# Transverse speed of sound, mean nearest-neighbour distance and elastic constant C12 in crystals of two elements

I calculated the transverse speed of sound, mean nearest-neighbour distance and elastic constant C12 of 11 crystals of two elements with AM05, using SIESTA, and the table lists the results.

```
crystal	transverse speed of sound (km/s)	mean nearest-neighbour distance (Å)	C12 (GPa)
Ni3Au (Cu3Au type)	2.4	2.57	180.6
CoSi (P2_13)	4.5	2.30	160.3
NbAs (I4_1md)	3.4	2.61	149.2
NbN (rock salt)	4.0	2.19	147.0
Ag3Au (Cu3Au type)	1.7	2.88	109.6
InP (zinc blende)	2.6	2.56	49.8
TaGe (rock salt)	2.3	2.60	44.5
LiGa (Fd-3m)	2.8	2.68	38.2
NaIn3 (Cu3Au type)	1.5	3.29	24.2
CsCl (CsCl type)	1.5	3.58	7.2
KH (rock salt)	2.7	2.85	6.3
```

Where one crystal has a larger mean nearest-neighbour distance than another, its transverse speed of sound is usually lower. The tendency does not hold for NbAs and InP: with 2.61 Å the mean nearest-neighbour distance of NbAs is larger than the 2.56 Å of InP, while the transverse speed of sound of NbAs, 3.4 km/s, is higher than that of InP, 2.6 km/s. No crystal here exceeds the mean nearest-neighbour distance of CsCl, which is 3.58 Å, and none falls below that of NbN, which is 2.19 Å.